**Calculated gap between filled and empty levels and outward shift of the neighbours for point defects in crystals that contain tin**

For 15 point defects in crystals that contain tin, we compute the gap between filled and empty levels and outward shift of the neighbours with r2SCAN+D3(BJ)-ATM, using the unnamed plane-wave code, and collect the results in the table below.

| crystal | crystal structure | defect | gap between filled and empty levels (eV) | mean outward shift of neighbours (Å) |
|---|---|---|---|---|
| Cu4SnP10 | R3m | Cu vacancy (3-fold site), cell of 29 atoms | 0.000 | -0.09 |
| SiGe4SnN8 | I-4 | N vacancy (next to 2 Ge and 1 Si), cell of 27 atoms | 0.296 | -0.02 |
| Ge3Sn | Pmn2_1 | Ge vacancy (site 5 of 6), cell of 31 atoms | 0.000 | -0.26 |
| Si3GeSn2N8 | Pm | N vacancy (site 3 of 8), cell of 27 atoms | 0.000 | 0.01 |
| GeSn3O8 | C2/m | O vacancy (site 1 of 3), cell of 35 atoms | 1.643 | 0.00 |
| Si2Ge2SnC | P3m1 | Si-on-Ge antisite (3-fold site), −2% biaxial strain in the (0001) plane, cell of 54 atoms | 0.000 | -0.03 |
| Al2Ga2SnO8 | C2/m | Ga vacancy, cell of 38 atoms | 0.096 | 0.16 |
| SiGeSn2O8 | P2 | Ge-on-Si antisite, cell of 48 atoms | 2.972 | 0.08 |
| ZrSnSe2S2 | P3m1 | Sn-on-Se antisite (next to 3 Sn), cell of 24 atoms | 0.000 | 0.05 |
| SnSiO4 | C222_1 | Si vacancy, cell of 23 atoms | 1.214 | -0.30 |
| GeSnO4 | Cmmm | Ge vacancy, cell of 23 atoms | 0.000 | 0.15 |
| Ba2TiSnO6 | Fm-3m | Sn-on-Ti antisite, cell of 40 atoms | 3.213 | 0.05 |
| Si2Ge3SnN8 | Pm | N vacancy (site 4 of 8), cell of 27 atoms | 0.000 | -0.09 |
| Cd2SnO4 | Pbam | O vacancy (5-fold site), cell of 27 atoms | 0.345 | -0.05 |
| PtSnSe2S2 | P3m1 | Sn-on-Se antisite (next to 3 Pt), cell of 24 atoms | 0.000 | -0.03 |

The largest outward shift of the neighbours we find is that of the Ga vacancy in Al2Ga2SnO8, 0.16 Å, and the smallest outward shift of the neighbours is that of the Si vacancy in SnSiO4, -0.30 Å. For this set of crystals, knowing the outward shift of the neighbours tells us little about the gap between filled and empty levels.